**Mean nearest-neighbour distance and surface energy of films with (110) faces**

Below are 10 films with (110) faces. For each, mean nearest-neighbour distance and surface energy were calculated with MACE-MPA-0, using MACE 0.3.16.

| crystal | crystal structure | film | mean nearest-neighbour distance (Å) | surface energy (J/m²) |
|---|---|---|---|---|
| Cs2IBr(110) | P4/mmm | 6.2 Å | 3.7404 | 0.147 |
| MgCdSe2(110) | I-42d | 12.7 Å | 2.5877 | 0.355 |
| Co3Ni(110) | P4/mmm | 6.9 Å | 2.4100 | 2.526 |
| GaSb(110) | zinc blende | 13.0 Å | 2.6617 | 0.431 |
| SiO2(110) | rutile | 9.0 Å | 1.7564 | 1.106 |
| NiPd(110) | P4/mmm | 3.8 Å | 2.5020 | 1.648 |
| NbFeCoSi(110) | F-43m | 6.2 Å | 2.4434 | 1.763 |
| AuW(110) | CsCl type | 9.0 Å | 2.7310 | 0.501 |
| MnNi2Sn(110) | Heusler | 4.2 Å | 2.5440 | 1.202 |
| SnSb(110) | rock salt | 12.9 Å | 2.9590 | 0.276 |

Cs2IBr(110) has the largest mean nearest-neighbour distance in the table, 3.7404 Å. The smallest mean nearest-neighbour distance belongs to SiO2(110), with 1.7564 Å. Sorted by surface energy, the crystals show a mostly falling mean nearest-neighbour distance. A crystal with a higher surface energy usually has a smaller mean nearest-neighbour distance. NiPd(110) and SiO2(110) break the trend. The surface energy is higher for NiPd(110) (1.648 J/m²) than for SiO2(110) (1.106 J/m²). The mean nearest-neighbour distance is larger for NiPd(110) (2.5020 Å) than for SiO2(110) (1.7564 Å).